Density, minimum direct gap and lattice parameter a of crystals of the CdI2 type: calculated values

For 13 crystals of the CdI2 type, the density, minimum direct gap and lattice parameter a were calculated with Quantum ESPRESSO at the rev-vdW-DF2 level. The results are given in the table. Unlike the other quantities, the mean atomic mass follows from the composition alone and was not obtained from the calculations.

| crystal | density (g/cm³) | minimum direct gap (eV) | mean atomic mass (u) | a (Å) |
|---|---|---|---|---|
| SiO2 | 3.483 | 6.256 | 20.0 | 2.70 |
| BeCl2 | 2.563 | 6.190 | 26.6 | 3.25 |
| MgI2 | 4.458 | 3.563 | 92.7 | 4.17 |
| PbCl2 | 4.960 | 2.927 | 92.7 | 4.34 |
| PbBr2 | 5.721 | 2.423 | 122.3 | 4.42 |
| CdI2 | 5.576 | 2.369 | 122.1 | 4.28 |
| PbI2 | 5.974 | 2.164 | 153.7 | 4.58 |
| SiS2 | 2.788 | 1.933 | 30.7 | 3.30 |
| SnS2 | 4.385 | 1.500 | 60.9 | 3.69 |
| PdO2 | 6.662 | 1.318 | 46.1 | 3.09 |
| NiO2 | 5.082 | 1.034 | 30.2 | 2.81 |
| ZrSe2 | 5.457 | 1.033 | 83.1 | 3.77 |
| SnSe2 | 5.812 | 0.689 | 92.2 | 3.87 |

The lattice parameter a ranges from 2.70 Å for SiO2 to 4.58 Å for PbI2. A higher mean atomic mass is, in most cases, accompanied by a larger lattice parameter a. A departure from this tendency is seen for CdI2 and PbCl2. Although the mean atomic mass of CdI2 (122.1 u) is higher than that of PbCl2 (92.7 u), its lattice parameter a is smaller, at 4.28 Å against 4.34 Å. When the crystals are divided according to whether they contain oxygen, mean lattice parameters a of 2.87 Å (for the 3 that do) and 3.97 Å (for the others) are found. In the series PbCl2 4.34 Å, PbBr2 4.42 Å, PbI2 4.58 Å, where a single element is replaced by the next element down its group, the lattice parameter a rises at each step.